### The distance to the site's neighbours and substitution energy of point defects in crystals that contain gallium from calculation

We calculated the distance to the site's neighbours and substitution energy of 12 point defects in crystals that contain gallium with PBE in VASP. The table collects the results.

```
crystal	crystal structure	defect	mean distance to neighbours (Å)	substitution energy (eV)
AlGaIn2O6	R3	Pb-doped, cell of 40 atoms	2.3049	6.464
GaInN2	R3m	Se-doped, cell of 28 atoms	2.4999	1.531
AlGa3P4	Amm2	N-doped, cell of 32 atoms	2.0769	1.063
LuAl2GaO6	R3	Si-doped, cell of 40 atoms	1.8897	0.956
AlGa3AsN3	P3m1	C-doped, cell of 32 atoms	1.9810	0.952
AlGaInP3	P3m1	Cd-doped, cell of 24 atoms	2.5325	0.888
Al5GaAs3P3	Cm	Sb-doped, cell of 24 atoms	2.6014	0.855
Al2GaInSb4	Pm	Hg-doped, cell of 32 atoms	2.8142	0.798
GaIn2As2P	Imm2	Cd-doped, cell of 30 atoms	2.6322	0.791
GaCd2CuSe4	I-42m	Zn-doped, cell of 32 atoms	2.4949	0.457
Ga3SbS4	I4/mmm	As-doped, cell of 32 atoms	2.6780	0.260
Ga2InSb3	P3m1	S-doped, cell of 24 atoms	2.6433	0.047
```

The substitution energy ranges from 0.047 eV for S-doped Ga2InSb3 to 6.464 eV for Pb-doped AlGaIn2O6. The crystals with a higher substitution energy mostly have a smaller distance to the site's neighbours. Pb-doped AlGaIn2O6 runs against this tendency: its substitution energy is higher than that of Si-doped LuAl2GaO6 (6.464 eV vs. 0.956 eV), but its distance to the site's neighbours is larger (2.3049 Å vs. 1.8897 Å). Energies are reported for neutral defects, taking the pure elements as the source and sink of atoms.